For 11 crystals of four elements, I calculated the density of states near the Fermi level and Fermi velocity with r2SCAN+rVV10 in VASP. The results are in the table below.

```
crystal,structure,DOS within 0.2 eV of the Fermi level (states/eV per atom),mean Fermi velocity (×10⁵ m/s)
GaBSbAs,R3m,0.333,9.48
GaBAsN,P3m1,0.206,10.41
InBSbAs,R3m,0.337,7.78
InBAsP,R3m,0.240,7.75
TiAlCoMo,Pmmm,1.040,3.14
InAuPdSn,F-43m,0.508,7.62
NbVBC,R3m,0.458,3.92
InBSbAs,Pmm2,0.448,6.99
TaCoRhRu,Pmmm,0.823,4.01
AlSbAsP,R3m,0.316,10.00
LiYbRhSb,F-43m,0.573,4.45
```

The Fermi velocity is highest for GaBAsN and lowest for TiAlCoMo, at 10.41 ×10⁵ m/s and 3.14 ×10⁵ m/s. The Fermi velocity and the density of states near the Fermi level tend to move in opposite directions: crystals with a higher Fermi velocity mostly show a lower density of states near the Fermi level. For GaBSbAs and InBAsP the tendency is reversed. The Fermi velocity is 9.48 ×10⁵ m/s for GaBSbAs and 7.75 ×10⁵ m/s for InBAsP, while the density of states near the Fermi level is 0.333 states/eV per atom and 0.240 states/eV per atom, so that the density of states near the Fermi level of GaBSbAs is higher despite its higher Fermi velocity. The 6 crystals that contain arsenic have a mean Fermi velocity of 8.73 ×10⁵ m/s, the others one of 4.63 ×10⁵ m/s.